The table lists the density and volume per atom of 13 crystals of space group Pnnm, calculated with PET-MAD-S 1.6 in UPET 0.3.1. The values of mean atomic mass derive from the composition, not from the calculations.

| crystal | density (g/cm³) | mean atomic mass (u) | volume per atom (Å³) |
|---|---|---|---|
| FeB4 | 4.65 | 19.8 | 7.084 |
| Co2C | 8.11 | 43.3 | 8.868 |
| CaLi4B2O6 | 2.40 | 14.3 | 9.859 |
| Zr2CN | 6.89 | 52.1 | 12.569 |
| OsS2 | 9.02 | 84.8 | 15.615 |
| PtSi2 | 8.71 | 83.8 | 15.976 |
| PtGe2 | 10.58 | 113.4 | 17.813 |
| Mg3B2S6 | 2.35 | 26.1 | 18.430 |
| CuAuSn2 | 9.91 | 124.5 | 20.857 |
| CoTe2 | 7.96 | 104.7 | 21.836 |
| PtSn2 | 10.32 | 144.2 | 23.190 |
| CaBr2 | 3.35 | 66.6 | 33.050 |
| CaI2 | 3.92 | 98.0 | 41.454 |

In general, the mean atomic mass is higher where the volume per atom is larger, although the trend is not strict. The tendency does not hold for CaBr2 compared with PtGe2. Although the volume per atom of CaBr2 is larger, 33.050 Å³ as opposed to 17.813 Å³, its mean atomic mass of 66.6 u is lower than the 113.4 u of PtGe2. A further exception concerns Mg3B2S6 and OsS2. Mg3B2S6 has the larger volume per atom (18.430 Å³ against 15.615 Å³), yet its mean atomic mass (26.1 u) is lower than that of OsS2 (84.8 u). The group series PtSi2 15.976 Å³, PtGe2 17.813 Å³, PtSn2 23.190 Å³ shows a steady increase in volume per atom from each member to the next.